Calculated maximum shift of a host atom and outward shift of the neighbours of point defects in crystals that contain gallium

Each row gives one of 21 point defects in crystals that contain gallium. The columns hold the maximum shift of a host atom and outward shift of the neighbours, as calculated with PET-OMat-S+D3(BJ) in UPET.

```
crystal       crystal structure                                                                              defect  max. shift of a host atom (Å)  mean outward shift of neighbours (Å)
GaTe                          –                            Te-on-Ga antisite (site 3 of 3), sheet, cell of 36 atoms                           0.62                                  0.33
Sc2Zn2GaInO8                 Cm                                          Sc vacancy (site 2 of 2), cell of 27 atoms                           0.72                                  0.24
Al2GaP3                      Cm                                          Ga vacancy (site 2 of 2), cell of 23 atoms                           0.84                                  0.23
Al2Ga3In3N8                  Cm                                          Ga vacancy (site 2 of 3), cell of 31 atoms                           0.26                                  0.19
Sc2GaInO6                    R3                                          Sc vacancy (site 2 of 2), cell of 39 atoms                           0.20                                  0.18
Ga4Se3S                     R3m                                   Ga-on-Se antisite (site 2 of 3), cell of 32 atoms                           0.20                                  0.16
GaInO3                      R3c                                                 In-on-Ga antisite, cell of 40 atoms                           0.15                                  0.11
Ga3InSe3S                  P3m1                                                  In-on-S antisite, cell of 32 atoms                           0.14                                  0.11
AlGa2In2P5                  R3m                                   Al-on-P antisite (next to 4 In), cell of 30 atoms                           0.24                                  0.08
Ga3InSe2S2                 P3m1                                                  S-on-In antisite, cell of 32 atoms                           0.81                                 -0.03
Ga2AsP                    P-4m2                                                  P-on-As antisite, cell of 32 atoms                           0.07                                 -0.07
Al4GaP5                     R3m                                           P vacancy (site 3 of 5), cell of 29 atoms                           0.20                                 -0.18
Al3Ga2InAs6                  Pm                                          As vacancy (site 5 of 6), cell of 23 atoms                           0.53                                 -0.20
Ga3InS4                    P3m1                                           S vacancy (site 4 of 4), cell of 31 atoms                           0.20                                 -0.20
Al2Ga3As5                   R3m                                          Al vacancy (site 1 of 2), cell of 39 atoms                           0.40                                 -0.20
GaIn3TeSe3                 P3m1                                                 Ga-on-Te antisite, cell of 32 atoms                           0.33                                 -0.24
GaS                        R-3m               S vacancy, +2.4% biaxial strain in the (0001) plane, cell of 51 atoms                           0.27                                 -0.25
Ga2SeS                      R3m                                                         S vacancy, cell of 27 atoms                           0.28                                 -0.25
Ga2PN                      P3m1                                     N-on-P antisite (site 2 of 3), cell of 36 atoms                           0.37                                 -0.29
Al2GaAs3                   P3m1  Al vacancy (site 1 of 2), +1% biaxial strain in the (0001) plane, cell of 53 atoms                           0.43                                 -0.30
GaCuI4                      I-4                                                        Ga vacancy, cell of 29 atoms                           0.50                                 -0.35
```

No clear link between maximum shift of a host atom and outward shift of the neighbours appears here.